Calculated effective electron mass and formation energy of crystals that contain calcium

Calculated values of effective electron mass and formation energy are given below for 12 crystals that contain calcium. All were obtained with PBEsol in VASP 6.6.1.

| crystal | electron mass (mₑ) | formation energy (eV/atom) |
|---|---|---|
| Sr2Ca2GeSn (Pmn2_1) | 0.197 | −0.67 |
| CaMgTe2 (P3m1) | 0.209 | −1.05 |
| CaAlBiO (P6_3mc) | 0.153 | −1.51 |
| CaMg2S3 (P-3m1) | 0.465 | −1.71 |
| Ca2Zn2SO3 (Pmm2) | 0.291 | −1.82 |
| CaZnAsF (P4/nmm) | 0.235 | −1.87 |
| Ca3SeO2 (I4/mmm) | 0.338 | −2.41 |
| CaTiAl2O6 (P4/mmm) | 0.855 | −2.74 |
| Ca3NbAlO7 (I4mm) | 0.402 | −3.03 |
| BaCaZr2O6 (Pm) | 0.570 | −3.34 |
| CaSc2ZrO6 (R32) | 0.709 | −3.35 |
| CaZrO3 (I4/mcm) | 0.866 | −3.35 |

A larger effective electron mass mostly goes with a lower formation energy. One departure from this is found for CaMg2S3 compared with CaZnAsF. The effective electron mass is larger for CaMg2S3 (0.465 mₑ against 0.235 mₑ), but the formation energy is higher (−1.71 eV/atom against −1.87 eV/atom). If the table is divided, the 3 crystals that contain zirconium give a mean formation energy of −3.35 eV/atom, and the others give −1.87 eV/atom.